# Tin vacancies: computed maximum shift of a host atom and defect formation energy

Collected here are the maximum shift of a host atom and defect formation energy of 11 tin vacancies, as obtained from SevenNet-l3i5 calculations in SevenNet 0.13.0.

| crystal | crystal structure | defect | max. shift of a host atom (Å) | defect formation energy (eV) |
|---|---|---|---|---|
| SiGeSn2O8 | Cmmm | Sn vacancy, cell of 23 atoms | 0.2 | 9.57 |
| Ti2SnC | P6_3/mmc | Sn vacancy, cell of 31 atoms | 0.0 | 1.60 |
| Sn3PbO8 | Cmmm | Sn vacancy (site 1 of 2), cell of 23 atoms | 0.1 | 11.39 |
| SiGe3Sn2N8 | Pm | Sn vacancy (site 2 of 2), cell of 27 atoms | 0.3 | 7.47 |
| Si3SnC4 | P-43m | Sn vacancy, cell of 63 atoms | 0.1 | 4.68 |
| Sc3SnC | Pm-3m | Sn vacancy, cell of 34 atoms | 0.0 | 2.57 |
| ZnSnP2 | P-4m2 | Sn vacancy, cell of 31 atoms | 0.2 | 3.34 |
| GeSn3O8 | Pmm2 | Sn vacancy (site 1 of 6), cell of 23 atoms | 0.6 | 11.39 |
| Ge5Sn | Cm | Sn vacancy (site 2 of 2), cell of 35 atoms | 0.6 | 1.48 |
| Sn3Te2Se | P-3m1 | Sn vacancy (next to 6 Te), cell of 23 atoms | 0.1 | 0.66 |
| GeSn4Te5 | R-3m | Sn vacancy (site 2 of 2), cell of 29 atoms | 0.3 | 0.40 |

The 3 crystals that contain oxygen have a mean defect formation energy of 10.78 eV, the others one of 2.77 eV. Comparing maximum shift of a host atom with defect formation energy across the table reveals no clear pattern.

In what follows, defects are neutral, and each energy assumes that atoms are exchanged with the pure elements.